Using PBE in VASP, we calculated the net spin moments per atom of 10 crystals of space group Pmm2, and the results are collected in the table below. Unlike the other columns, the mean atomic mass was not calculated but simply read off the chemical formula.

\begin{tabular}{lrr}
\hline
crystal & net moment per atom (μB) & mean atomic mass (u) \\
\hline
InNi6Pb & 0.000 & 84.27 \\
TiTaN2 & 0.002 & 64.21 \\
Ni3Ru3P4 & 0.008 & 60.32 \\
CoNiSi2 & 0.081 & 43.45 \\
CoNiGe2 & 0.100 & 65.72 \\
CoNiSn2 & 0.104 & 88.76 \\
Cd2CuSnO4 & 0.118 & 58.88 \\
TiV3O8 & 0.250 & 27.39 \\
MnFeNi5Pt & 1.229 & 74.92 \\
Co11Ru & 1.455 & 62.44 \\
\hline
\end{tabular}

No crystal in the table has a net spin moment per atom above that of Co11Ru, which comes to 1.455 μB, and none falls below that of InNi6Pb, at 0.000 μB. There is no obvious pattern linking the mean atomic mass to the net spin moment per atom in this set. Where only one element changes, going down a group of the periodic table, the net spin moment per atom climbs each time (CoNiSi2 0.081 μB, CoNiGe2 0.100 μB, CoNiSn2 0.104 μB).